The mean nearest-neighbour distance, formation energy and density of crystals of space group Pm-3m

None of the numbers in this table were measured. They are the mean nearest-neighbour distance, formation energy and density of 9 crystals of space group Pm-3m, computed with PET-MAD-S 1.6+D3(BJ) in UPET 0.3.1.

```
crystal   mean nearest-neighbour distance (Å)  formation energy (eV/atom)  density (g/cm³)
Ba3CaF8                                2.4952                       −4.23            4.665
Ba3CaBr8                               3.1780                       −2.68            4.252
Li4I3Cl                                2.8768                       −1.68            3.870
SrB6                                   1.8899                       −0.55            3.496
Ba3CaCl8                               3.0075                       −2.96            3.352
Na8Se3S                                2.8458                       −1.31            2.570
RbNa3H4                                2.6085                       −0.17            1.853
Na3LiH4                                2.2840                       −0.30            1.393
NaLi3H4                                2.0941                       −0.38            1.081
```

The formation energy ranges from −4.23 eV/atom for Ba3CaF8 up to −0.17 eV/atom for RbNa3H4. As a rule of thumb, the density runs against the formation energy here. A crystal whose formation energy is higher mostly has a density that is lower. Compare Li4I3Cl and Ba3CaCl8: the formation energy is higher for Li4I3Cl (−1.68 eV/atom, against −2.96 eV/atom), while the density is higher (3.870 g/cm³, against 3.352 g/cm³). Consider Ba3CaF8 −4.23 eV/atom, Ba3CaCl8 −2.96 eV/atom, Ba3CaBr8 −2.68 eV/atom. As one element is replaced by the next heavier member of its group, the formation energy increases each time.